### Calculated maximum shift of a host atom and outward shift of the neighbours of point defects in crystals that contain sulfur

Listed here are 12 point defects in crystals that contain sulfur together with their maximum shift of a host atom and outward shift of the neighbours, each obtained from an r2SCAN+D3(BJ) calculation in VASP.

<table>
<tr><th>crystal</th><th>crystal structure</th><th>defect</th><th>max. shift of a host atom (Å)</th><th>mean outward shift of neighbours (Å)</th></tr>
<tr><td>GaInS2</td><td>P-6m2</td><td>In vacancy, cell of 31 atoms</td><td>1.35</td><td>-0.78</td></tr>
<tr><td>TiMoS4</td><td>P-6m2</td><td>Ti vacancy, cell of 23 atoms</td><td>1.04</td><td>0.00</td></tr>
<tr><td>Ti2SnS6</td><td>P-31m</td><td>Ti vacancy, cell of 26 atoms</td><td>0.80</td><td>0.00</td></tr>
<tr><td>NbMoSe2S2</td><td>P3m1</td><td>Se vacancy (next to 3 Nb), cell of 23 atoms</td><td>0.37</td><td>0.15</td></tr>
<tr><td>HfSnTe3S</td><td>Pm</td><td>S-on-Sn antisite, cell of 24 atoms</td><td>0.34</td><td>-0.13</td></tr>
<tr><td>HfPtS4</td><td>C2/m</td><td>Pt vacancy, cell of 35 atoms</td><td>0.33</td><td>0.09</td></tr>
<tr><td>W2TeSe2S</td><td>P3m1</td><td>Se-on-W antisite (next to 3 S and 3 Se), cell of 24 atoms</td><td>0.17</td><td>0.10</td></tr>
<tr><td>WMoS4</td><td>P-6m2</td><td>W vacancy, cell of 23 atoms</td><td>0.10</td><td>0.02</td></tr>
<tr><td>Hf2TeSe2S</td><td>P3m1</td><td>S-on-Te antisite, cell of 24 atoms</td><td>0.08</td><td>-0.08</td></tr>
<tr><td>ZrHfSe2S2</td><td>P-3m1</td><td>S vacancy, cell of 23 atoms</td><td>0.08</td><td>0.08</td></tr>
<tr><td>TiMoSeS3</td><td>P3m1</td><td>Se-on-S antisite (site 2 of 3), cell of 24 atoms</td><td>0.04</td><td>0.03</td></tr>
<tr><td>ZrSeS</td><td>P3m1</td><td>S-on-Se antisite, cell of 27 atoms</td><td>0.02</td><td>-0.02</td></tr>
</table>

The maximum shift of a host atom ranges from 0.02 Å for the S-on-Se antisite in ZrSeS to 1.35 Å for the In vacancy in GaInS2. No clear connection between the outward shift of the neighbours and the maximum shift of a host atom can be seen among these crystals. For the 6 crystals in the table that contain selenium, the mean maximum shift of a host atom comes to 0.13 Å. The remaining crystals have a mean of 0.66 Å.